Listed here are Fermi velocities for 11 crystals of three elements. The values were obtained from calculations with revPBE in PySCF 2.15.1. Structural relaxation had been carried out separately, with PBE, prior to these calculations. The mean atomic mass was obtained from the formula, not from the calculations.

| crystal | structure | mean Fermi velocity (×10⁵ m/s) | mean atomic mass (u) |
|---|---|---|---|
| CrCoB2 | Amm2 | 2.1 | 33.1 |
| FeCoB2 | Amm2 | 2.1 | 34.1 |
| Al2NiCu | P4/mmm | 8.8 | 44.1 |
| Al2CoCu | P4/mmm | 6.6 | 44.1 |
| TaNbN2 | P-6m2 | 4.4 | 75.5 |
| Ti2MnOs | Heusler | 3.9 | 85.2 |
| WSiGe | I4mm | 4.7 | 94.9 |
| HgBiO2 | P4mm | 1.5 | 110.4 |
| Hg2SeS | R-3m | 5.0 | 128.1 |
| Hg2SbCl | R3m | 3.2 | 139.6 |
| Hg2BiCl | R3m | 3.3 | 161.4 |

Of the listed crystals, Al2NiCu has the highest Fermi velocity, at 8.8 ×10⁵ m/s, and HgBiO2 the lowest, at 1.5 ×10⁵ m/s. Across the table, the Fermi velocity shows no clear dependence on the mean atomic mass.